### Bulk modulus and lattice parameter a of crystals with the rock-salt structure

This table covers 15 crystals with the rock-salt structure. It gives their bulk modulus and lattice parameter a, calculated with rev-vdW-DF2. The program was VASP.

```
crystal	bulk modulus (GPa)	a (Å)
GeS	66.0	5.4108
HfN	282.7	4.5154
SnS	57.5	5.8111
GaTe	49.4	5.8841
CO	176.5	3.9654
MgS	77.4	5.1981
ZnO	174.5	4.3072
NiO	165.2	4.1523
InN	166.8	4.6825
SnSe	51.5	6.0261
CdSe	65.6	5.7028
CdO	136.6	4.7435
TiN	288.2	4.2301
MgO	159.1	4.2218
PbS	56.7	5.9639
```

The lattice parameter a and the bulk modulus tend to move in opposite directions. A larger lattice parameter a usually comes with a lower bulk modulus. Not every pair fits. For HfN the lattice parameter a is 4.5154 Å and the bulk modulus is 282.7 GPa. For NiO they are 4.1523 Å and 165.2 GPa. The bulk modulus of HfN is higher, although its lattice parameter a is larger.